The values of density and volume per atom in this table are calculated, not measured. They come from rigid-ion Morse runs in LAMMPS for 10 crystals that contain titanium. Mean atomic masses are taken from the formulas.

```
crystal     structure  mean atomic mass (u)  density (g/cm³)  volume per atom (Å³)
Ba2TiSnO6      P4/mmm                 53.72            6.650                13.415
Sc2TiSiO7          Cm                 25.26            3.360                12.482
Zr3TiO8         Pm-3m                 37.46            5.765                10.790
ZrTiO4         P4/mmm                 33.85            5.329                10.548
Zr4TiO10         Immm                 38.18            5.855                10.829
Ca2TiSnO6      P4/mmm                 34.27            4.670                12.187
Sr2TiSnO6      P4/mmm                 43.78            5.701                12.752
BaSrTiSnO6       P4mm                 48.75            6.175                13.110
TiSiO4           Cmcm                 23.32            3.522                10.996
Mg2Ti3O8       P6_3mc                 24.63            3.651                11.203
```

The density ranges from 3.360 g/cm³ for Sc2TiSiO7 to 6.650 g/cm³ for Ba2TiSnO6. Crystals with a higher density mostly have a higher mean atomic mass as well. The tendency has exceptions. Compare Zr3TiO8 with Sr2TiSnO6. The density of Zr3TiO8 is higher, at 5.765 g/cm³ versus 5.701 g/cm³. Its mean atomic mass, at 37.46 u versus 43.78 u, is lower all the same. Ca2TiSnO6 4.670 g/cm³, Sr2TiSnO6 5.701 g/cm³, Ba2TiSnO6 6.650 g/cm³: one element is replaced by the one below it in the same group. The density goes up every time. Split the table into the 4 crystals that contain tin and the rest. The mean density is 5.799 g/cm³ for the first group and 4.580 g/cm³ for the second.